The table lists the net spin moments per atom of 12 crystals that contain manganese, calculated with LDA in CP2K. These calculations start from structures relaxed with PBE. Mean atomic masses follow from the composition and are not outputs of the calculations.

| crystal | mean atomic mass (u) | net moment per atom (μB) |
|---|---|---|
| CaMnTe2 (C2/m) | 88 | 0.000 |
| Mn3SnO (R-3m) | 60 | 0.000 |
| MnAlO3 (P-1) | 26 | 0.000 |
| CaMnBiAs (I4/mmm) | 95 | 0.000 |
| Mn3CoSi4 (R3) | 42 | 0.242 |
| Ti2MnCdO6 (R3) | 36 | 0.500 |
| LaYMnO4 (I4mm) | 50 | 0.540 |
| Mn2BiSbO6 (R3) | 54 | 0.800 |
| MnB (Pnma) | 33 | 0.965 |
| KMnF3 (cubic perovskite) | 30 | 1.000 |
| NaMnF3 (cubic perovskite) | 27 | 1.000 |
| MnCdTe2 (R3m) | 106 | 1.250 |

No consistent trend connects the net spin moment per atom with the mean atomic mass here.